This screening covers 8 crystals of space group Pmc2_1 that contain nitrogen. For each crystal, the band gap and lattice parameter c were computed at the PBEsol level using VASP.

```
crystal    band gap (eV)  c (Å)
AlGaSbN            0.000   6.07
ScInN2             1.714   5.48
ScGaN2             2.450   5.11
SiGeSn2N4          0.597   5.00
AlBSbN             0.000   4.74
Zn3WN4             0.722   5.38
ScAlN2             1.614   4.51
ScBN2              1.213   4.52
```

Within this set, the lattice parameter c does not follow the band gap in any evident way. 4 crystals in the table contain scandium. Their mean band gap is 1.748 eV. The remaining crystals average 0.330 eV.